Computed change in volume per atom and maximum gap near the Fermi level for selenium-doped crystals

All change in volume per atom and maximum gap near the Fermi level values for the 12 selenium-doped crystals below were calculated in the unnamed plane-wave code at the HSE06 level.

| crystal | crystal structure | defect | change in volume (%) | max. gap near the Fermi level (eV) |
|---|---|---|---|---|
| NbInO4 | P2/c | Se-doped, cell of 24 atoms | 8.488 | 3.58 |
| SrTiO3 | I4/mcm | Se-doped, cell of 40 atoms | 5.884 | 2.86 |
| ScVO4 | I4_1/amd | Se-doped, cell of 36 atoms | 4.698 | 2.89 |
| MgTa2O6 | P4_2/mnm | Se-doped, cell of 36 atoms | 3.970 | 3.49 |
| Ga2O3 | C2/m | Se-doped, cell of 40 atoms | 3.911 | 3.30 |
| Mg2GeO4 | spinel | Se-doped, cell of 56 atoms | 3.575 | 3.25 |
| HfNb3O6 | R-3 | Se-doped, cell of 40 atoms | 2.497 | 1.86 |
| In7As4P3 | R3 | Se-doped, cell of 28 atoms | 2.380 | 0.56 |
| CdGeP2 | I-42d | Se-doped, cell of 32 atoms | 1.650 | 0.90 |
| ZnAg2SnS4 | I-42m | Se-doped, cell of 32 atoms | 0.844 | 1.31 |
| Ag2HgGeTe3S | Cm | Se-doped, cell of 32 atoms | 0.494 | 0.64 |
| Ta2O5 | Cmmm | Se-doped, cell of 42 atoms | 0.329 | 2.48 |

In general, a larger maximum gap near the Fermi level goes along with a larger change in volume per atom in this set. This is not without exceptions. Se-doped Ta2O5, whose maximum gap near the Fermi level of 2.48 eV is larger than that of Se-doped In7As4P3 (0.56 eV), has a change in volume per atom of 0.329 %, which is smaller than the 2.380 % of Se-doped In7As4P3. Among the 8 crystals that contain oxygen, the change in volume per atom averages 4.169 %, whereas the others give a mean of 1.342 %. Of all the crystals in the table, Se-doped NbInO4 shows the largest change in volume per atom (8.488 %) and Se-doped Ta2O5 the smallest (0.329 %).